The table that follows gives calculated values of formation energy, bulk modulus and volume per atom for 12 crystals of four elements. All calculations were run in UPET with PET-MAD-S 1.6.

```
crystal              formation energy (eV/atom)  bulk modulus (GPa)  volume per atom (Å³)
Ba4HCl4F3 (I-42m)                       -3.2201                  42                  23.4
La4ZnHgSe8 (I-4)                        -1.7489                  44                  32.2
Ga4Sb2AsP (P-42m)                       -0.3063                  58                  25.0
Si4Ge3Sn2Pb (Pm)                         0.1772                  60                  25.8
GaIn5BiP5 (Pmm2)                        -0.2973                  61                  26.5
Zr10ZnCdPb6 (P-31m)                     -0.4065                  91                  22.5
ZrBN2Cl (I-4m2)                         -1.3841                 146                  13.8
SiGeSnN4 (P2_1/m)                       -0.3691                 182                  13.0
Zr2TaSi3C6 (P3m1)                       -0.1639                 182                  12.9
YScAlN3 (C2/m)                          -1.6982                 187                  11.6
WMoSi3Ge (Pm)                           -0.2732                 188                  13.7
ZrTiTaN3 (P-3m1)                        -1.6446                 238                  10.8
```

The bulk modulus ranges from 42 GPa for Ba4HCl4F3 to 238 GPa for ZrTiTaN3. A higher bulk modulus generally goes along with a smaller volume per atom in this table. Counter to this trend, the bulk modulus of GaIn5BiP5 (61 GPa) is higher than that of Ba4HCl4F3 (42 GPa), and yet the volume per atom of GaIn5BiP5 (26.5 Å³) is larger than that of Ba4HCl4F3 (23.4 Å³).